The table lists minimum direct gaps for 11 crystals of three elements, calculated at the r2SCAN level with Quantum ESPRESSO. The underlying crystal structures were obtained by relaxation with rev-vdW-DF2. The column of mean atomic mass follows directly from each formula.

```json
[
  {"crystal": "AlBN2 (Pmma)", "minimum direct gap (eV)": 3.03, "mean atomic mass (u)": 16},
  {"crystal": "AlBN2 (P3m1)", "minimum direct gap (eV)": 3.37, "mean atomic mass (u)": 16},
  {"crystal": "AlBN2 (Pmmn)", "minimum direct gap (eV)": 4.09, "mean atomic mass (u)": 16},
  {"crystal": "Al2PN (P-6m2)", "minimum direct gap (eV)": 1.21, "mean atomic mass (u)": 25},
  {"crystal": "WMoS4 (P-6m2)", "minimum direct gap (eV)": 1.67, "mean atomic mass (u)": 68},
  {"crystal": "PtBrCl (Cc)", "minimum direct gap (eV)": 1.54, "mean atomic mass (u)": 103},
  {"crystal": "AlB2N3 (Fmm2)", "minimum direct gap (eV)": 4.20, "mean atomic mass (u)": 15},
  {"crystal": "AlBN2 (P-6m2)", "minimum direct gap (eV)": 2.90, "mean atomic mass (u)": 16},
  {"crystal": "Al3B5N8 (Imm2)", "minimum direct gap (eV)": 2.81, "mean atomic mass (u)": 15},
  {"crystal": "ScBN2 (P3m1)", "minimum direct gap (eV)": 2.71, "mean atomic mass (u)": 21},
  {"crystal": "ScB2N3 (Fmm2)", "minimum direct gap (eV)": 2.61, "mean atomic mass (u)": 18}
]
```

Mean atomic mass and minimum direct gap tend to move in opposite directions across the table. AlBN2 (P3m1) and Al3B5N8 run against this trend. The mean atomic mass of AlBN2 (P3m1) is higher (16 u against 15 u), but its minimum direct gap is larger (3.37 eV against 2.81 eV).

The minimum direct gap is largest for AlB2N3, at 4.20 eV, and smallest for Al2PN, at 1.21 eV. Averaged over the 8 crystals that contain boron, the minimum direct gap is 3.21 eV. The remaining crystals average 1.47 eV.